For 14 crystals of two elements, the transverse speed of sound and elastic constant C44 were calculated with PET-OMat-S in UPET, and the results are collected below.

```json
[
  {"crystal": "MoP (WC type)", "transverse speed of sound (km/s)": 4.412, "C44 (GPa)": 175.9},
  {"crystal": "HfFe2 (cubic Laves)", "transverse speed of sound (km/s)": 2.397, "C44 (GPa)": 74.9},
  {"crystal": "ScNi2 (cubic Laves)", "transverse speed of sound (km/s)": 3.139, "C44 (GPa)": 78.7},
  {"crystal": "Ir7W (Fm-3m)", "transverse speed of sound (km/s)": 3.063, "C44 (GPa)": 246.2},
  {"crystal": "FeN (zinc blende)", "transverse speed of sound (km/s)": 3.034, "C44 (GPa)": 79.4},
  {"crystal": "Pt7Sb (Fm-3m)", "transverse speed of sound (km/s)": 1.288, "C44 (GPa)": 43.9},
  {"crystal": "CuPt7 (Fm-3m)", "transverse speed of sound (km/s)": 1.677, "C44 (GPa)": 72.6},
  {"crystal": "LaMg (CsCl type)", "transverse speed of sound (km/s)": 1.850, "C44 (GPa)": 31.8},
  {"crystal": "HfCo (CsCl type)", "transverse speed of sound (km/s)": 2.211, "C44 (GPa)": 57.5},
  {"crystal": "ScSe (NiAs type)", "transverse speed of sound (km/s)": 2.899, "C44 (GPa)": 65.3},
  {"crystal": "Th2Cu (I4/mcm)", "transverse speed of sound (km/s)": 1.246, "C44 (GPa)": 24.8},
  {"crystal": "ZnPt (P4/mmm)", "transverse speed of sound (km/s)": 2.070, "C44 (GPa)": 77.1},
  {"crystal": "Re5Mo3 (P4/mmm)", "transverse speed of sound (km/s)": 2.404, "C44 (GPa)": 112.0},
  {"crystal": "CoCu8 (I4/mmm)", "transverse speed of sound (km/s)": 2.430, "C44 (GPa)": 82.3}
]
```

On the whole, the elastic constant C44 is higher where the transverse speed of sound is higher, although the rule is not strict. ScNi2 and Re5Mo3 provide a counterexample. The transverse speed of sound of ScNi2 is higher (3.139 km/s against 2.404 km/s), but the elastic constant C44 of ScNi2 is lower (78.7 GPa against 112.0 GPa). For Ir7W and FeN, the transverse speeds of sound nearly agree at 3.063 km/s and 3.034 km/s, while the elastic constants C44, 246.2 GPa and 79.4 GPa, are clearly apart.